Computed shear modulus, maximum zone-centre phonon frequency without LO shift, volume per atom and longitudinal speed of sound for crystals of space group Pmm2 that contain nitrogen

Each of the 14 crystals of space group Pmm2 that contain nitrogen below appears with its shear modulus, maximum zone-centre phonon frequency without LO shift, volume per atom and longitudinal speed of sound. The values come from calculations with PET-OMat-S in UPET.

```
crystal      shear modulus (GPa)  max. phonon at Γ, no LO shift (cm⁻¹)  volume per atom (Å³)  longitudinal speed of sound (km/s)
NbW3C2N2                  234.80                                   715                10.682                                7.00
TaNbN2                    219.93                                   569                11.033                                7.42
TiTa2NbN4                 211.40                                   631                10.717                                7.40
VWN2                      202.09                                   632                 9.536                                7.39
Nb7MoN8                   176.57                                   640                10.807                                8.26
Nb3MoN4                   175.36                                   632                10.855                                8.20
Hf3Ta5N8                  163.77                                   655                11.052                                6.07
ZrNb3N4                   154.17                                   637                11.192                                7.97
TiTaCN                    134.13                                   595                10.796                                6.57
Sc5In3N8                  111.58                                   582                12.090                                7.49
Al3Ga3As2N4                58.45                                   604                14.524                                6.44
AlGa3P3N                   56.99                                   486                17.989                                6.49
AlBAsN                     49.44                                   899                12.497                                6.62
Ga6As4PN                   42.90                                   535                20.902                                5.00
```

The shear modulus ranges from 42.90 GPa for Ga6As4PN to 234.80 GPa for NbW3C2N2. The shear modulus and the volume per atom mostly move in opposite directions in this table.

TaNbN2 and TiTaCN run against this trend: TaNbN2 has the higher shear modulus (219.93 GPa against 134.13 GPa), yet its volume per atom is larger, 11.033 Å³ against 10.796 Å³. Averaged over the 3 crystals that contain arsenic, the shear modulus comes to 50.26 GPa, compared with 167.34 GPa for the rest.